The values in the table were not taken from experiment but calculated with SevenNet-l3i5 in SevenNet 0.13.0: they gave the mean nearest-neighbour distance and density of 8 crystals that contain nickel. We obtained the mean atomic mass from the formula of each crystal, not from the calculations.

```
crystal         structure  mean atomic mass (u)  mean nearest-neighbour distance (Å)  density (g/cm³)
TiAl8NiCu2           P422                  37.5                                2.553              4.0
TiNiGe       half-Heusler                  59.7                                2.436              6.7
V6FeNi               Pm-3                  52.5                                2.378              6.9
ZnNi            CsCl type                  62.0                                2.500              8.6
MnCoNi               I4mm                  57.5                                2.399              8.7
Ni2Pd3PtSi3          Amm2                  79.6                                2.376              9.8
NiPtGe2            P2_1/m                  99.8                                2.412             10.9
Fe2Ni2Pd3Pt          Pmm2                  92.9                                2.621             11.3
```

Crystals with a higher density mostly had a higher mean atomic mass as well, though the tendency was not strict. This did not hold for V6FeNi and TiNiGe. Although the density was higher for V6FeNi (6.9 g/cm³) than for TiNiGe (6.7 g/cm³), the mean atomic mass of V6FeNi (52.5 u) was lower than that of TiNiGe (59.7 u).

The heavier atoms of TiNiGe would have raised its density, yet it was less dense than V6FeNi. This was because each atom of TiNiGe occupied more space, 14.8 Å³ against 12.7 Å³. Mean atomic mass divided by volume per atom gives the density, so the volume difference decided it. In this set, the density ranged from 4.0 g/cm³ for TiAl8NiCu2 to 11.3 g/cm³ for Fe2Ni2Pd3Pt.